Minimum direct gap and electronic permittivity, calculated for crystals of three elements

This brief covers 10 crystals of three elements. Their minimum direct gap and electronic permittivity were calculated with r2SCAN, run in the unnamed code. Each structure had first been relaxed with PBE. The mean atomic mass is fixed by the formula and does not depend on the calculations.

```
crystal,structure,minimum direct gap (eV),mean atomic mass (u),electronic relative permittivity
KGaF4,I-4m2,6.0,31,1.887
YAlN2,C2/m,2.4,36,5.440
Zr3Ge3N8,R3,1.6,43,6.652
Ga2CdTe4,I-4,1.5,109,8.709
Hf3Ge3N8,R3,1.6,62,6.209
AlBN2,P3m1,5.0,16,4.553
Hf3Ge3N8,P-6,1.9,62,5.447
SiGe5N8,Pm,2.7,36,4.747
Zr3Si3N8,Imm2,1.6,34,7.088
LiAgF2,R-3m,3.5,38,3.516
```

Values of minimum direct gap range from 1.5 eV for Ga2CdTe4 to 6.0 eV for KGaF4. As a tendency, a higher electronic permittivity goes with a smaller minimum direct gap. AlBN2 and LiAgF2 run against this: AlBN2 has the higher electronic permittivity (4.553 against 3.516), yet its minimum direct gap is larger, 5.0 eV against 3.5 eV. Crystals that contain germanium (4 in the table) average 2.0 eV in minimum direct gap, and the rest 3.3 eV.